Point defects in crystals that contain copper and their calculated distance to the site's neighbours, change in volume per atom and substitution energy

The following table covers 8 point defects in crystals that contain copper. Their distance to the site's neighbours, change in volume per atom and substitution energy are not measured values but results of N12 calculations that I carried out with VASP.

\begin{tabular}{lrrrrr}
\hline
crystal & crystal structure & defect & mean distance to neighbours (Å) & change in volume (\%) & substitution energy (eV) \\
\hline
CuBC4N4 & P-43m & Cd-doped, cell of 40 atoms & 2.1587 & 3.78 & 2.371 \\
Cu2GeSe2S & Cmc2\_1 & P-doped, cell of 36 atoms & 2.2607 & -0.26 & 0.355 \\
Cu2ZnSnSe4 & I-42m & Li-doped, cell of 40 atoms & 2.4895 & 0.50 & -1.456 \\
AlCu2BS4 & I-4 & Sn-doped, cell of 32 atoms & 2.5279 & 3.06 & 2.782 \\
Ga2CuAsSe2 & I-4m2 & Sn-doped, cell of 54 atoms & 2.5319 & 1.05 & 1.670 \\
Cu2HgSnSe4 & I-42m & In-doped, cell of 40 atoms & 2.5925 & -0.19 & -0.018 \\
TiAlCu2 & Heusler & Nb-doped, cell of 32 atoms & 2.6197 & 0.19 & 0.776 \\
CuInS2 & P-4m2 & Br-doped, cell of 32 atoms & 2.7938 & 3.04 & 1.173 \\
\hline
\end{tabular}

A higher substitution energy usually goes together with a larger change in volume per atom in this table. The tendency does not hold for P-doped Cu2GeSe2S and Li-doped Cu2ZnSnSe4. The substitution energy is 0.355 eV for P-doped Cu2GeSe2S and −1.456 eV for Li-doped Cu2ZnSnSe4, so it is higher for P-doped Cu2GeSe2S, whereas the change in volume per atom of P-doped Cu2GeSe2S (−0.26 %) is smaller than that of Li-doped Cu2ZnSnSe4 (0.50 %).